Using UPET 0.3.1, the Debye temperature, longitudinal speed of sound, elastic constant C11 and volume per atom were calculated at the PET-MAD-S 1.6 level for 9 crystals that contain silicon, and the values are summarised in the following table.

```
crystal     structure  elastic Debye temperature (K)  longitudinal speed of sound (km/s)  C11 (GPa)  volume per atom (Å³)
SiGe5N8           I-4                          692.5                                 8.3      307.0                 10.93
Si4PbC5           I-4                          757.2                                 8.5      361.1                 11.66
TaSiC2          P-4m2                          476.5                                 6.4      365.6                 12.21
WMoSiB           P3m1                          518.4                                 6.4      357.9                 13.01
HfTaSiC           R3m                          355.8                                 5.0      274.1                 14.56
Nb4WSi5          R-3m                          373.0                                 5.7      222.8                 16.59
Si5Ge6Sn         P3m1                          366.5                                 5.5      133.5                 22.53
Si3Ge4Pb2C        R3m                          213.4                                 3.9       75.2                 22.78
BaSi2          P4_332                          310.9                                 4.8       86.1                 25.32
```

In general, the longitudinal speed of sound tends to be lower where the volume per atom is larger. The comparison of Si4PbC5 with SiGe5N8 runs counter to this trend. Although Si4PbC5 has the larger volume per atom of the two (11.66 Å³ against 10.93 Å³), its longitudinal speed of sound is higher (8.5 km/s against 8.3 km/s). BaSi2 shows the largest volume per atom (25.32 Å³) and SiGe5N8 the smallest (10.93 Å³).

These calculations cannot establish whether every crystal considered here can actually be synthesised. Some are known only as hypothetical structures.